The following table summarizes calculated density of states near the Fermi level, mean nearest-neighbour distance and work function for 6 films with (001) faces that contain silver. The calculations employed LDA as implemented in SIESTA 5.4.2.

\begin{tabular}{lrrrrr}
\hline
crystal & crystal structure & film & DOS within 0.2 eV of the Fermi level (states/eV per atom) & mean nearest-neighbour distance (Å) & work function (eV) \\
\hline
ZrAg(001) & P4/nmm & 19.6 Å & 0.9 & 2.8452 & 3.3 \\
CoAg(001) & – & 8 Å, Co at the surface & 1.8 & 2.5893 & 4.3 \\
InCu2Ag(001) & – & 9 Å, In at the surface & 0.3 & 2.5451 & 4.4 \\
Ag(001) & – & 8 Å, Ag at the surface & 0.3 & 2.8143 & 4.4 \\
NiCu4Ag2(001) & – & 8 Å, Ag at the surface & 0.4 & 2.4619 & 4.6 \\
CuAg(001) & – & 9 Å, Ag at the surface & 0.3 & 2.5283 & 4.6 \\
\hline
\end{tabular}

The data indicate an inverse tendency: where the mean nearest-neighbour distance is larger, the work function is mostly smaller. One departure from the trend concerns Ag(001) and CoAg(001): the mean nearest-neighbour distance of Ag(001) is larger (2.8143 Å versus 2.5893 Å), yet its work function (4.4 eV) is larger than that of CoAg(001) (4.3 eV).